**Crystals of space group R3m: band gaps**

The numbers in this table are calculated, not measured: band gaps for 9 crystals of space group R3m, from r2SCAN runs in VASP 6.6.1. Structures come from an earlier relaxation with r2SCAN+D3(BJ). The mean atomic mass is not a calculated result. It follows directly from the formula.

| crystal | band gap (eV) | mean atomic mass (u) |
|---|---|---|
| GaSbTeSe2 | 0.000 | 95.41 |
| SiPbAs2 | 0.205 | 96.28 |
| Bi2Sb2Te5Se | 0.471 | 137.85 |
| HfSeS | 0.540 | 96.51 |
| Bi3SbTe6 | 0.557 | 151.43 |
| MoTeS | 0.594 | 85.20 |
| GaInTeSe | 0.931 | 97.78 |
| MoSe2 | 0.990 | 84.63 |
| W2Se3S | 1.116 | 106.11 |

W2Se3S comes out with the largest band gap, 1.116 eV. The smallest band gap belongs to GaSbTeSe2, at 0.000 eV. We see no clear connection between mean atomic mass and band gap for these crystals. Mean band gap: 0.343 eV for the 3 crystals that contain antimony, 0.729 eV for all others.